**Defect formation energy and density of states near the Fermi level of tellurium vacancies**

For 14 tellurium vacancies, the defect formation energy and density of states near the Fermi level were calculated at the PBEsol level using VASP. The results are collected in the following table.

| crystal | crystal structure | defect | defect formation energy (eV) | DOS within 0.4 eV of the Fermi level (states/eV per atom) |
|---|---|---|---|---|
| CuBiTeO | P4/nmm | Te vacancy, cell of 31 atoms | 2.26 | 0.136 |
| Mg4CdTe4Se | R-3m | Te vacancy (next to 3 Cd and 3 Mg), cell of 29 atoms | 2.05 | 0.141 |
| CdSnTe2 | R-3m | Te vacancy, cell of 27 atoms | 1.80 | 0.277 |
| LiTa2AgTe6 | C2/m | Te vacancy (next to 2 Ag, 3 Ta and 7 Te), cell of 29 atoms | 1.66 | 0.327 |
| GaInTe2 | R-3m | Te vacancy, cell of 27 atoms | 1.58 | 0.412 |
| Nb3Te4 | P6_3/m | Te vacancy (6-fold site), cell of 27 atoms | 1.96 | 0.414 |
| AuBiTe4 | P2/m | Te vacancy (3-fold site), cell of 23 atoms | 0.86 | 0.418 |
| PdTeSe | P3m1 | Te vacancy, cell of 26 atoms | 1.86 | 0.489 |
| PtTe | R-3m | Te vacancy, cell of 27 atoms | 2.48 | 0.489 |
| TiZnTe4 | P2/m | Te vacancy (4-fold site), cell of 23 atoms | 1.09 | 0.492 |
| MnTe | NiAs type | Te vacancy, cell of 35 atoms | 2.09 | 0.528 |
| SnTe2 | Fd-3m | Te vacancy, cell of 23 atoms | 0.37 | 0.569 |
| CoTe2 | Pnnm | Te vacancy, cell of 23 atoms | 1.59 | 0.647 |
| Sc6GaTe2 | P-62m | Te vacancy, cell of 26 atoms | 4.25 | 1.199 |

The defect formation energy ranges from 0.37 eV for the Te vacancy in SnTe2 to 4.25 eV for the Te vacancy in Sc6GaTe2. No clear trend connects the density of states near the Fermi level with the defect formation energy for these crystals. The defects carry no charge. Atoms added or removed are exchanged with the pure elements.